## Surface energy and mean nearest-neighbour distance calculated for films with (10-10) faces that contain selenium

Calculated values of the surface energy and mean nearest-neighbour distance are reported for 10 films with (10-10) faces that contain selenium. UPET was used throughout, with PET-OMat-S as the method.

| crystal | crystal structure | film | surface energy (J/m²) | mean nearest-neighbour distance (Å) |
|---|---|---|---|---|
| Pb3Te2Se(10-10) | P-3m1 | 3.9 Å | 0.387 | 2.95 |
| Zn2SeS(10-10) | P6_3mc | 13.4 Å | 0.398 | 2.35 |
| MnCrSe2(10-10) | P-3m1 | 9.9 Å | 0.416 | 2.62 |
| NiSe(10-10) | NiAs type | 6.3 Å | 0.396 | 2.44 |
| Sr4Se3S(10-10) | R-3m | 3.8 Å | 0.708 | 2.84 |
| Pb6SeS5(10-10) | P-3m1 | 3.6 Å | 0.361 | 2.67 |
| SnPb2Te2Se(10-10) | P-3m1 | 3.9 Å | 0.401 | 2.94 |
| CdPbSe2(10-10) | P6_3mc | 3.7 Å | 0.219 | 2.69 |
| ZnSe(10-10) | wurtzite | 3.4 Å | 0.217 | 2.40 |
| Pb4SeS3(10-10) | R-3m | 3.6 Å | 0.362 | 2.69 |

Of all entries, Sr4Se3S(10-10) shows the highest surface energy (0.708 J/m²) and ZnSe(10-10) the lowest (0.217 J/m²). The mean nearest-neighbour distance does not vary in any systematic way with the surface energy for these crystals. A similar surface energy does not imply a similar mean nearest-neighbour distance, as shown by Zn2SeS(10-10) (0.398 J/m², 2.35 Å) and SnPb2Te2Se(10-10) (0.401 J/m², 2.94 Å).